I calculated the band gaps for 14 crystals that contain magnesium with PBE+D3(BJ), using Quantum ESPRESSO, and list the results below. Structural relaxation was done separately, with PBE, before these runs. Note on the table: the mean atomic mass is taken from the formula and is not a calculated quantity.

| crystal | structure | mean atomic mass (u) | band gap (eV) |
|---|---|---|---|
| LiMgN | half-Heusler | 15.1 | 2.345 |
| MgSeO4 | Cmcm | 27.9 | 2.924 |
| Mg3Zn2O5 | C2/m | 28.4 | 2.414 |
| Mg3Zn2O5 | R-3m | 28.4 | 2.273 |
| Mg2SnO4 | spinel | 33.0 | 1.957 |
| Mg2CdO3 | Cm | 34.8 | 1.440 |
| MgZn3O4 | P3m1 | 35.6 | 1.127 |
| MgZnCdO3 | Cm | 41.7 | 0.979 |
| Mg3CdSeS3 | Amm2 | 45.1 | 1.911 |
| MgSiAs2 | R-3m | 50.6 | 0.000 |
| MgCdSeS | P3m1 | 61.9 | 1.352 |
| Mg3Sb2 | Pn-3m | 63.3 | 0.348 |
| Mg3Au | P6_3/mmc | 67.5 | 0.000 |
| LaMgTl | P-62m | 122.5 | 0.000 |

Crystals with a larger band gap mostly have a lower mean atomic mass. Mg3CdSeS3 and MgZn3O4 go against this: Mg3CdSeS3 has the larger band gap of the two (1.911 eV against 1.127 eV), yet its mean atomic mass is higher (45.1 u against 35.6 u). Averaged over the 7 crystals that contain oxygen, the band gap is 1.873 eV. For the rest it is 0.851 eV.